### Computed density of states near the Fermi level, maximum shift of a host atom and outward shift of the neighbours for point defects in crystals that contain carbon

We calculated the density of states near the Fermi level, maximum shift of a host atom and outward shift of the neighbours of 13 point defects in crystals that contain carbon with PBEsol, using VASP 6.6.1, and collect the results here.

```
crystal,crystal structure,defect,DOS within 0.4 eV of the Fermi level (states/eV per atom),max. shift of a host atom (Å),mean outward shift of neighbours (Å)
Si2GeC,P3m1,"Ge vacancy (site 2 of 2), cell of 31 atoms",0.163,1.771,-0.554
Hf2Ti3CN4,R3m,"Ti-on-Hf antisite (next to 3 C and 3 N), cell of 40 atoms",0.349,0.047,-0.044
Ti3TlC,Pm-3m,"C vacancy, cell of 34 atoms",0.907,0.039,-0.037
TiNbC2,R-3m,"Ti-on-Nb antisite, cell of 28 atoms",0.297,0.024,-0.024
Ti2Mo2CN,I-4m2,"N vacancy, cell of 29 atoms",0.710,0.053,-0.015
TaMoCN,P3m1,"C-on-N antisite (next to 6 Ta), cell of 32 atoms",0.348,0.014,-0.002
LaNi2B2C,I4/mmm,"La vacancy, cell of 29 atoms",0.318,0.064,0.011
MgZrInC,P-6m2,"In-on-Mg antisite, cell of 32 atoms",0.273,0.055,0.024
Zr4Al2CO,P-3m1,"C vacancy, cell of 31 atoms",0.553,0.062,0.062
HfTiCN,R3m,"N vacancy, cell of 27 atoms",0.271,0.108,0.073
HfTi2CN2,P-3m1,"Hf vacancy, cell of 23 atoms",0.218,0.084,0.083
Ti2CN,R-3m,"C vacancy, cell of 27 atoms",0.316,0.108,0.105
ZrHf3C2N2,P4mm,"Hf vacancy (site 3 of 3), cell of 31 atoms",0.177,0.111,0.110
```

In general, crystals with a larger maximum shift of a host atom have a lower density of states near the Fermi level, although the relation is only approximate. Compare the C vacancy in Zr4Al2CO and the Ti-on-Nb antisite in TiNbC2. The maximum shift of a host atom is larger for the C vacancy in Zr4Al2CO (0.062 Å against 0.024 Å), but the density of states near the Fermi level of the C vacancy in Zr4Al2CO is higher (0.553 states/eV per atom against 0.297 states/eV per atom), contrary to the trend.